# Calculated degrees of spin polarisation near the Fermi level for crystals of space group Pm

I ran PBE calculations in FLEUR MaX-R8.1 for 9 crystals of space group Pm, and the table collects the resulting degrees of spin polarisation near the Fermi level. The atomic positions and cell shapes were taken from a prior PBEsol relaxation. Unlike the other columns, the mean atomic mass does not depend on the calculations. It is given by the formula.

| crystal | degree of spin polarisation (%) | mean atomic mass (u) |
|---|---|---|
| ZrIrMo2Si4 | 2.47 | 73.46 |
| MnFe4Co3 | 2.79 | 56.89 |
| CrMoBiSb3 | 26.24 | 120.37 |
| Fe4CoNi | 32.30 | 56.83 |
| CoPt5Si2Ge | 37.09 | 129.24 |
| Fe4CoPd | 37.59 | 64.79 |
| Co6NiRu | 38.41 | 64.17 |
| Co2Pd5Pt | 56.69 | 105.63 |
| MnCo2Pd5 | 57.79 | 88.11 |

Comparing the mean atomic mass with the degree of spin polarisation near the Fermi level across the table, no obvious trend shows up.

It is worth remembering that a calculation of this type cannot say whether a crystal can be made. Some of the ones listed here exist only on paper.